Comparing maximum gap near the Fermi level and defect formation energy across point defects in crystals that contain gallium

All of the numbers in the following table come from calculations with PBEsol, run in the unnamed plane-wave code. They give the maximum gap near the Fermi level and defect formation energy of 11 point defects in crystals that contain gallium.

\begin{tabular}{lrrrr}
\hline
crystal & crystal structure & defect & max. gap near the Fermi level (eV) & defect formation energy (eV) \\
\hline
Ga3AlN4 & P3m1 & N vacancy (site 2 of 4), +3\% biaxial strain in the (0001) plane, cell of 31 atoms & 1.59 & 3.5 \\
Li2AlGaO4 & C2/m & Al vacancy, cell of 31 atoms & 4.56 & 11.8 \\
Al2Ga2GeO8 & C2/m & O vacancy (next to 2 Al and 1 Ge), cell of 25 atoms & 1.73 & 5.4 \\
Ga2InP3 & I-4m2 & Ga vacancy, cell of 29 atoms & 1.04 & 4.3 \\
Sc2GaInO6 & R3 & In-on-Sc antisite (site 1 of 2), cell of 40 atoms & 3.11 & 4.9 \\
Ga2Ag2Te3S & C2 & Ag vacancy, cell of 31 atoms & 0.59 & 0.6 \\
AlGaS3 & R3c & S vacancy, cell of 39 atoms & 1.55 & 2.6 \\
Ga5AsP4 & Cm & As-on-P antisite (site 3 of 4), cell of 30 atoms & 1.38 & 0.2 \\
Zn3Ga2Se6 & R3 & Zn vacancy, cell of 43 atoms & 0.67 & 2.5 \\
ScGaCu2O4 & P-3m1 & Sc-on-Cu antisite, cell of 32 atoms & 1.00 & -1.5 \\
Al3Ga2InN6 & Cm & O interstitial, cell of 37 atoms & 1.97 & 1.1 \\
\hline
\end{tabular}

Reading down the column, we find that the maximum gap near the Fermi level is largest for the Al vacancy in Li2AlGaO4, at 4.56 eV, and smallest for the Ag vacancy in Ga2Ag2Te3S, at 0.59 eV. The defect formation energy and the maximum gap near the Fermi level generally go up together here: where the defect formation energy is higher, the maximum gap near the Fermi level is usually larger too. We should not expect the rule to hold for every pair. For the Ga vacancy in Ga2InP3 and the O interstitial in Al3Ga2InN6, the defect formation energy values are 4.3 eV and 1.1 eV, so the Ga vacancy in Ga2InP3 has the higher one, but the maximum gap near the Fermi level values are 1.04 eV and 1.97 eV, and the maximum gap near the Fermi level of the Ga vacancy in Ga2InP3 is smaller. The tendency also fails for the Zn vacancy in Zn3Ga2Se6 compared with the As-on-P antisite in Ga5AsP4. Here the Zn vacancy in Zn3Ga2Se6 is the crystal with the higher defect formation energy (2.5 eV versus 0.2 eV), and still its maximum gap near the Fermi level is smaller, since it comes to 0.67 eV, whereas the As-on-P antisite in Ga5AsP4 has 1.38 eV. Averaged over the 4 crystals that contain oxygen, the maximum gap near the Fermi level is 2.60 eV. For all the other crystals, the average is 1.26 eV. The defects considered are neutral, and each energy is given for atoms that are exchanged with the pure elements.